**Young's modulus and volume per atom for a set of crystals of three elements**

The table covers 6 crystals of three elements. Each row gives Young's modulus and volume per atom as calculated with PBEsol, using VASP.

| crystal | Young's modulus (GPa) | volume per atom (Å³) |
|---|---|---|
| KAuSe (Cmcm) | 18.37 | 29.26 |
| YCdAg2 (Heusler) | 61.19 | 20.21 |
| TiVGe2 (Pmm2) | 169.96 | 14.82 |
| CaZnO2 (I4_1/amd) | 161.27 | 11.74 |
| CaZn3O4 (R-3m) | 156.00 | 10.60 |
| Al2CO (R-3m) | 316.40 | 9.95 |

I see a tendency for the Young's modulus to be lower in crystals whose volume per atom is larger. Against this tendency, TiVGe2 has a larger volume per atom than CaZn3O4 (14.82 Å³ against 10.60 Å³) and yet a higher Young's modulus (169.96 GPa against 156.00 GPa). Of all the crystals here, Al2CO comes out with the highest Young's modulus (316.40 GPa), while KAuSe has the lowest (18.37 GPa).